The table below lists density of states near the Fermi level, change in volume per atom and distance to the site's neighbours for 8 point defects in crystals that contain sulfur. All values were calculated at the PBE+D3(BJ) level with the unnamed plane-wave code.

```
crystal    crystal structure                      defect  DOS within 0.4 eV of the Fermi level (states/eV per atom)  change in volume (%)  mean distance to neighbours (Å)
TaMoSe2S2               P3m1   P-doped, cell of 24 atoms                                                      0.471                  -1.3                             2.42
TaMoS4                 P-6m2                    6.25% Cl                                                      0.437                  -0.9                             2.48
VWS4                   P-6m2  Ta-doped, cell of 24 atoms                                                      0.398                   1.2                             2.43
TaWSe3S                 P3m1   P-doped, cell of 24 atoms                                                      0.391                   0.0                             2.44
VWSeS3                  P3m1                      25% Cl                                                      0.325                  -0.9                             2.42
TaW2MoS8                Pmm2  Fe-doped, cell of 48 atoms                                                      0.313                  -0.8                             2.30
GeSeS                   P3m1                       25% P                                                      0.279                  -0.6                             2.41
VMo3S8                  Imm2   W-doped, cell of 24 atoms                                                      0.239                   0.2                             2.39
```

In general, the density of states near the Fermi level is higher where the distance to the site's neighbours is larger. The relation is a tendency, not a rule. P-doped TaWSe3S and P-doped TaMoSe2S2 do not follow this tendency. P-doped TaWSe3S has the larger distance to the site's neighbours (2.44 Å against 2.42 Å), but its density of states near the Fermi level (0.391 states/eV per atom) is lower than that of P-doped TaMoSe2S2 (0.471 states/eV per atom). Averaged over the 4 crystals that contain tantalum, the density of states near the Fermi level is 0.403 states/eV per atom, against 0.310 states/eV per atom for the remaining crystals. At the upper end of the density of states near the Fermi level range is P-doped TaMoSe2S2 with 0.471 states/eV per atom. At the lower end is W-doped VMo3S8 with 0.239 states/eV per atom.